A table of density of states near the Fermi level and distance to the site's neighbours for point defects in crystals that contain sulfur

In this example we computed the density of states near the Fermi level and distance to the site's neighbours of 19 point defects in crystals that contain sulfur. Every calculation used rev-vdW-DF2 and was run in VASP.

```json
[
  {"crystal": "TiMoTe2S2", "crystal structure": "P-6m2", "defect": "Al-doped, cell of 24 atoms", "DOS within 0.4 eV of the Fermi level (states/eV per atom)": 0.708, "mean distance to neighbours (Å)": 2.825},
  {"crystal": "NbWTe2S2", "crystal structure": "P-6m2", "defect": "Re-doped, cell of 24 atoms", "DOS within 0.4 eV of the Fermi level (states/eV per atom)": 0.637, "mean distance to neighbours (Å)": 2.432},
  {"crystal": "VWTe2S2", "crystal structure": "P-6m2", "defect": "In-doped, cell of 24 atoms", "DOS within 0.4 eV of the Fermi level (states/eV per atom)": 0.617, "mean distance to neighbours (Å)": 2.625},
  {"crystal": "PdPtTeS", "crystal structure": "R3m", "defect": "Sb-doped, cell of 28 atoms", "DOS within 0.4 eV of the Fermi level (states/eV per atom)": 0.516, "mean distance to neighbours (Å)": 2.572},
  {"crystal": "TaMoSe3S", "crystal structure": "P3m1", "defect": "Br-doped, cell of 24 atoms", "DOS within 0.4 eV of the Fermi level (states/eV per atom)": 0.487, "mean distance to neighbours (Å)": 2.631},
  {"crystal": "TaWTeS3", "crystal structure": "P3m1", "defect": "V-doped, cell of 24 atoms", "DOS within 0.4 eV of the Fermi level (states/eV per atom)": 0.470, "mean distance to neighbours (Å)": 2.403},
  {"crystal": "NbW2MoS8", "crystal structure": "Pmm2", "defect": "Bi-doped, cell of 24 atoms", "DOS within 0.4 eV of the Fermi level (states/eV per atom)": 0.422, "mean distance to neighbours (Å)": 2.653},
  {"crystal": "TaMoS4", "crystal structure": "P-6m2", "defect": "I-doped, cell of 24 atoms", "DOS within 0.4 eV of the Fermi level (states/eV per atom)": 0.399, "mean distance to neighbours (Å)": 2.760},
  {"crystal": "Pt4Se7S", "crystal structure": "Pm", "defect": "Fe-doped, cell of 24 atoms", "DOS within 0.4 eV of the Fermi level (states/eV per atom)": 0.368, "mean distance to neighbours (Å)": 2.380},
  {"crystal": "NbSnSe2S2", "crystal structure": "P3m1", "defect": "Ta-doped, cell of 24 atoms", "DOS within 0.4 eV of the Fermi level (states/eV per atom)": 0.366, "mean distance to neighbours (Å)": 2.566},
  {"crystal": "NbSnS4", "crystal structure": "P3m1", "defect": "V-doped, cell of 24 atoms", "DOS within 0.4 eV of the Fermi level (states/eV per atom)": 0.315, "mean distance to neighbours (Å)": 2.461},
  {"crystal": "NbW3SeS7", "crystal structure": "P3m1", "defect": "P-doped, cell of 36 atoms", "DOS within 0.4 eV of the Fermi level (states/eV per atom)": 0.311, "mean distance to neighbours (Å)": 2.435},
  {"crystal": "NbWSe2S2", "crystal structure": "P-6m2", "defect": "12.5% Cl", "DOS within 0.4 eV of the Fermi level (states/eV per atom)": 0.300, "mean distance to neighbours (Å)": 2.540},
  {"crystal": "Pt3TeSe4S", "crystal structure": "Cm", "defect": "Bi-doped, cell of 27 atoms", "DOS within 0.4 eV of the Fermi level (states/eV per atom)": 0.294, "mean distance to neighbours (Å)": 2.758},
  {"crystal": "Pt3Se4S2", "crystal structure": "P3m1", "defect": "Cl-doped, cell of 36 atoms", "DOS within 0.4 eV of the Fermi level (states/eV per atom)": 0.282, "mean distance to neighbours (Å)": 2.612},
  {"crystal": "TiMoS4", "crystal structure": "P-6m2", "defect": "Hf-doped, cell of 24 atoms", "DOS within 0.4 eV of the Fermi level (states/eV per atom)": 0.265, "mean distance to neighbours (Å)": 2.495},
  {"crystal": "NbW2SnS8", "crystal structure": "P-6m2", "defect": "Te-doped, cell of 36 atoms", "DOS within 0.4 eV of the Fermi level (states/eV per atom)": 0.255, "mean distance to neighbours (Å)": 2.799},
  {"crystal": "TiPtSe2S2", "crystal structure": "P-3m1", "defect": "Sc-doped, cell of 24 atoms", "DOS within 0.4 eV of the Fermi level (states/eV per atom)": 0.250, "mean distance to neighbours (Å)": 2.570},
  {"crystal": "ZrPtSe3S", "crystal structure": "P3m1", "defect": "N-doped, cell of 24 atoms", "DOS within 0.4 eV of the Fermi level (states/eV per atom)": 0.235, "mean distance to neighbours (Å)": 2.169}
]
```

Sorting the crystals by distance to the site's neighbours did not put the density of states near the Fermi level in any clear order. The highest density of states near the Fermi level in the table belonged to Al-doped TiMoTe2S2, with 0.708 states/eV per atom, and the lowest to N-doped ZrPtSe3S, with 0.235 states/eV per atom. It was also useful to average by group. For the 6 crystals that contain tellurium, the mean density of states near the Fermi level came to 0.540 states/eV per atom, compared with 0.327 states/eV per atom for the remaining crystals.